### Crystals of three elements, with computed elastic constant C13 and static permittivity

The following values of elastic constant C13 and static permittivity were computed for 6 crystals of three elements. All calculations were performed with r2SCAN+D3(BJ) in the unnamed plane-wave code.

| crystal | structure | C13 (GPa) | static relative permittivity |
|---|---|---|---|
| SrCa2F6 | I4/mmm | 50.8 | 7.04 |
| Al3AsP2 | P3m1 | 44.7 | 9.65 |
| MgSnO3 | R-3 | 88.3 | 9.75 |
| PtSnS4 | P3m1 | 15.6 | 12.75 |
| NaNbO3 | R-3 | 36.5 | 13.80 |
| SnSeS | P3m1 | 11.5 | 14.84 |

A tendency can be seen in the table: where the elastic constant C13 is higher, the static permittivity is usually lower. If MgSnO3 is compared with SrCa2F6, the tendency is seen to be reversed. The elastic constant C13 of MgSnO3 (88.3 GPa) is higher than that of SrCa2F6 (50.8 GPa), whereas its static permittivity (9.75) is higher than that of SrCa2F6 (7.04). The highest elastic constant C13 in the table is found for MgSnO3, at 88.3 GPa, and the lowest elastic constant C13 for SnSeS, at 11.5 GPa.